## Calculated change in volume per atom, maximum gap near the Fermi level and maximum atomic spin moment of point defects in crystals that contain tin

Calculations with PBEsol in VASP supply the change in volume per atom, maximum gap near the Fermi level and maximum atomic spin moment of 20 point defects in crystals that contain tin, and these values make up the table below.

```
crystal       crystal structure                                                             defect  change in volume (%)  max. gap near the Fermi level (eV)  max. spin moment of an atom (μB)
BaSnO3         cubic perovskite                                                             25% Fe                -3.330                                 0.3                             3.206
SnS2                      Fd-3m                                          P-doped, cell of 24 atoms                 0.579                                 0.3                             0.245
SnO2                       Pa-3                                         Cr-doped, cell of 24 atoms                -2.817                                 0.3                             2.029
K4SnTe4                   P-43m                                                           12.5% As                -1.439                                 0.4                             0.335
Cs2SnBr6                  Fm-3m                                                           4.17% Se                -0.430                                 0.6                             0.449
ZrMn2SnO6                    R3                                         Bi-doped, cell of 40 atoms                 0.832                                 0.7                             4.326
Mg2GeSnN4                    Pc                                                             25% Cu                -1.362                                 0.8                             0.465
ZnSnO3                      R3c                                         Au-doped, cell of 40 atoms                 1.745                                 0.8                             0.505
Sn2SeO3                    R-3m                                          P-doped, cell of 24 atoms                 0.476                                 0.9                             0.290
MgZnSn2O6                    R3                                         Bi-doped, cell of 40 atoms                 1.468                                 1.0                             0.155
Si3SnO8                    Pmmm                                         Ag-doped, cell of 36 atoms                 3.509                                 1.3                             0.350
GeSn3O8                      P2                                         Ga-doped, cell of 24 atoms                -1.741                                 1.4                             0.144
SiGeSnN4                     Cc                                         In-doped, cell of 28 atoms                 0.849                                 1.4                             0.125
Mg2SiSnN4                   I-4  In-doped, +3% biaxial strain in the (001) plane, cell of 32 atoms                 3.587                                 1.7                             0.097
MgCdSn2O6                    R3                                                           12.5% Al                -2.089                                 1.8                             0.088
SiGe2SnO8                    C2                                         Ga-doped, cell of 24 atoms                -2.227                                 2.3                             0.356
MgSnO3                      R32                                                           12.5% Ga                -1.224                                 2.4                             0.128
Mg4Si2GeSnN8                 P1                                         Ga-doped, cell of 32 atoms                 1.755                                 2.5                             0.139
SnC3O8                       C2                                          B-doped, cell of 24 atoms                 1.700                                 2.6                             0.127
SnSiO4                   C222_1                                         Al-doped, cell of 24 atoms                 2.178                                 3.0                             0.132
```

Among these crystals, Bi-doped ZrMn2SnO6 has the largest maximum atomic spin moment and MgCdSn2O6 with 12.5% Al the smallest. The maximum gap near the Fermi level and the maximum atomic spin moment tend to move in opposite directions: where the maximum gap near the Fermi level is larger, the maximum atomic spin moment is mostly smaller.

The tendency does not hold in every case. Compare Mg2GeSnN4 with 25% Cu and P-doped SnS2: the former has the larger maximum gap near the Fermi level (0.8 eV against 0.3 eV), but its maximum atomic spin moment is larger (0.465 μB against 0.245 μB). A further exception should be recorded. Of Ga-doped SiGe2SnO8 and Bi-doped MgZnSn2O6, it is Ga-doped SiGe2SnO8 that has the larger maximum gap near the Fermi level (2.3 eV, compared with 1.0 eV for Bi-doped MgZnSn2O6). Nevertheless, its maximum atomic spin moment is larger, with 0.356 μB for Ga-doped SiGe2SnO8 and 0.155 μB for Bi-doped MgZnSn2O6.